### Computed defect formation energy and outward shift of the neighbours for point defects in crystals that contain selenium

All values below are calculated results, not measurements: defect formation energy and outward shift of the neighbours of 16 point defects in crystals that contain selenium, obtained with rev-vdW-DF2 using VASP.

| crystal | crystal structure | defect | defect formation energy (eV) | mean outward shift of neighbours (Å) |
|---|---|---|---|---|
| Ga7InTe3Se5 | P3m1 | Te-on-Se antisite (site 1 of 5), cell of 48 atoms | 0.41 | 0.10 |
| WMoSe4 | P-6m2 | Se vacancy (next to 3 Mo), cell of 23 atoms | 3.04 | -0.05 |
| W4TeSe7 | P3m1 | Se vacancy (site 6 of 7), cell of 35 atoms | 3.21 | -0.08 |
| W2TeSe3 | P-3m1 | Te-on-W antisite (next to 6 Se), cell of 36 atoms | 4.50 | 0.20 |
| Mo4Se7S | P3m1 | Se-on-Mo antisite (site 1 of 4), cell of 36 atoms | 4.94 | 0.16 |
| GeSb2Te2Se2 | R3m | Sb vacancy (next to 3 Se and 3 Te), cell of 27 atoms | 1.35 | -0.03 |
| MoSeS | P6_3mc | Se vacancy, cell of 23 atoms | 2.81 | -0.04 |
| Mo4Te5SeS2 | Pm | Te vacancy (site 5 of 5), cell of 23 atoms | 2.67 | -0.08 |
| TaWSe2S2 | P3m1 | W-on-Ta antisite, cell of 24 atoms | 0.70 | -0.03 |
| HfTiSe2S2 | Pm | Se-on-S antisite (next to 2 Hf and 1 Ti), cell of 24 atoms | 0.56 | 0.02 |
| WTeSe | P-6m2 | Te-on-W antisite (next to 6 Se), cell of 36 atoms | 3.89 | 0.22 |
| W3MoTe2Se6 | P-6m2 | W-on-Se antisite (site 1 of 3), cell of 36 atoms | 5.57 | -0.13 |
| NbMoSe4 | P-6m2 | Mo-on-Nb antisite, cell of 24 atoms | 0.52 | -0.04 |
| Pt4TeSe3S4 | Cm | Se-on-Pt antisite (next to 4 S and 2 Se), cell of 24 atoms | 1.75 | 0.14 |
| Ga2TeSe | P-6m2 | Te vacancy, cell of 31 atoms | 2.14 | -0.27 |
| TaMoSe4 | P-6m2 | Mo vacancy, cell of 23 atoms | 5.01 | 0.00 |

The defect formation energy of the W-on-Se antisite in W3MoTe2Se6 is the highest in the set (5.57 eV), and that of the Te-on-Se antisite in Ga7InTe3Se5 is the lowest (0.41 eV). There is no discernible trend of defect formation energy with outward shift of the neighbours among these entries.

Defect energies are for neutral defects, with atoms exchanged with the pure elements.